Values of elastic constant C13 and shear modulus in crystals that contain sulfur

All values in the table were calculated with PBE+D3 using SIESTA 5.4.2. They cover the elastic constant C13 and shear modulus of 13 crystals that contain sulfur.

```
crystal     structure  C13 (GPa)  shear modulus (GPa)
CdHgS2          P-4m2       64.0                14.19
Mg2CdHg2S5      I-4m2       54.1                14.28
MgHgS2          P-4m2       54.4                14.40
MgHgS2            R3m       43.6                14.56
CdS          wurtzite       43.7                14.69
Cd2SeS            R3m       42.0                14.76
Mg2SeS            R3m       36.0                17.19
GaInS2            R3m       13.1                18.48
ZnCdSeS          P3m1       49.9                19.02
Ba3Se2S         P-6m2       27.9                20.69
Ga2CdS4           I-4       35.6                21.96
Sb2TeSeS          R3m       23.9                24.55
Ca3Se2S         P-6m2       27.4                31.89
```

A higher elastic constant C13 mostly goes with a lower shear modulus. The trend does not hold for ZnCdSeS compared with Cd2SeS. With an elastic constant C13 of 49.9 GPa against 42.0 GPa, ZnCdSeS still has the higher shear modulus, 19.02 GPa against 14.76 GPa. Of the entries, 4 contain mercury. Their mean elastic constant C13 is 54.0 GPa, compared with 33.3 GPa for the remainder.